Summary of volume per atom, density and density of states near the Fermi level for crystals of space group P-3m1

Calculations with PBEsol in Quantum ESPRESSO 7.5 gave the volume per atom, density and density of states near the Fermi level listed here for 16 crystals of space group P-3m1. The mean atomic mass needed no calculation beyond the formula.

\begin{tabular}{lrrrr}
\hline
crystal & volume per atom (Å³) & density (g/cm³) & DOS within 0.2 eV of the Fermi level (states/eV per atom) & mean atomic mass (u) \\
\hline
Be3Sb2 & 16.662 & 5.39 & 0.20 & 54.1 \\
Ti2WN3 & 9.500 & 9.37 & 0.47 & 53.6 \\
SrZn2Sb2 & 26.252 & 5.84 & 0.04 & 92.4 \\
NiCuSn2 & 17.435 & 8.56 & 0.39 & 89.9 \\
Nb3CN2 & 10.675 & 8.26 & 0.45 & 53.1 \\
LiAuSi2B2 & 12.986 & 6.00 & 0.16 & 46.9 \\
Si3C & 14.480 & 2.76 & 0.21 & 24.1 \\
CuAu3Sn4 & 21.368 & 10.97 & 0.35 & 141.2 \\
Ni2Pd & 12.025 & 10.30 & 1.66 & 74.6 \\
NiAu3Sn4 & 20.768 & 11.24 & 0.35 & 140.6 \\
ZrTi2N3 & 10.126 & 6.26 & 0.36 & 38.2 \\
Zn2Al3 & 17.159 & 4.10 & 0.40 & 42.3 \\
HfMoN2 & 10.673 & 11.76 & 0.26 & 75.6 \\
NbMo2 & 15.974 & 9.87 & 0.54 & 94.9 \\
Al3Cu2 & 14.428 & 4.79 & 0.25 & 41.6 \\
MnCdTe2 & 25.204 & 6.96 & 0.42 & 105.6 \\
\hline
\end{tabular}

Where the mean atomic mass was higher, the density was usually higher too. A counterexample was SrZn2Sb2 compared with Ti2WN3. Its mean atomic mass of 92.4 u exceeded the 53.6 u of Ti2WN3, but its density of 5.84 g/cm³ was lower than the 9.37 g/cm³ of Ti2WN3. The lower density of SrZn2Sb2 came from the room its atoms occupied: 26.252 Å³ per atom, compared with 9.500 Å³ for Ti2WN3. This outweighed their greater mass.